The elastic constant C44 and density of crystals that contain fluorine

My calculations with PBE+D3 in SIESTA gave the elastic constant C44 and density of the 9 crystals that contain fluorine shown in the table. I added the mean atomic mass for comparison. It is taken from the formula and is not an output of the calculations.

| crystal | C44 (GPa) | density (g/cm³) | mean atomic mass (u) |
|---|---|---|---|
| RbMgF3 (cubic perovskite) | 49 | 3.9 | 33.35 |
| MgZnPF (P-6m2) | 26 | 3.3 | 34.91 |
| RbCaF3 (cubic perovskite) | 23 | 3.3 | 36.51 |
| CsNaF2 (P4/mmm) | 11 | 3.6 | 48.47 |
| CsRbF2 (P4/mmm) | 10 | 4.2 | 64.09 |
| CsKF2 (P4/mmm) | 8 | 3.6 | 52.50 |
| CsAgF2 (P4/mmm) | 7 | 5.3 | 69.69 |
| BaCaCl2F2 (R3m) | 5 | 3.4 | 47.72 |
| Cs2GeF6 (Fm-3m) | 5 | 4.1 | 50.27 |

As far as I can see, the mean atomic mass tends to be lower where the elastic constant C44 is higher, with some exceptions. An example that breaks the pattern is CsRbF2 compared with BaCaCl2F2. Its elastic constant C44 (10 GPa) is higher than that of BaCaCl2F2 (5 GPa), and still its mean atomic mass (64.09 u) is higher than the 47.72 u of BaCaCl2F2.